### Values of band gap and electron affinity in films that contain oxygen

For 6 films that contain oxygen, the band gap and electron affinity given below were calculated with optB86b-vdW using VASP 6.6.1. Before these calculations, the structures had been relaxed using LDA.

\begin{tabular}{lrrrr}
\hline
crystal & crystal structure & film & band gap (eV) & electron affinity (eV) \\
\hline
LiNbO3(11-20) & R3c & 7.6 Å & 2.656 & 4.596 \\
MgGaInO4(11-20) & R3m & 8.3 Å & 1.944 & 4.175 \\
ZrO2(010) & P2\_1/c & 10.4 Å & 1.701 & 1.997 \\
Ag6SO2(111) & – & 8 Å, S at the surface & 1.026 & 4.453 \\
Ag6SeO2(111) & – & 8 Å, Se at the surface & 0.978 & 4.384 \\
Ag2O(111) & – & 8 Å, O at the surface & 0.634 & 4.586 \\
\hline
\end{tabular}

The electron affinity does not follow the band gap in any evident manner here. Averaged over the 3 crystals that contain silver, the electron affinity is 4.474 eV, compared with 3.589 eV for the remaining entries.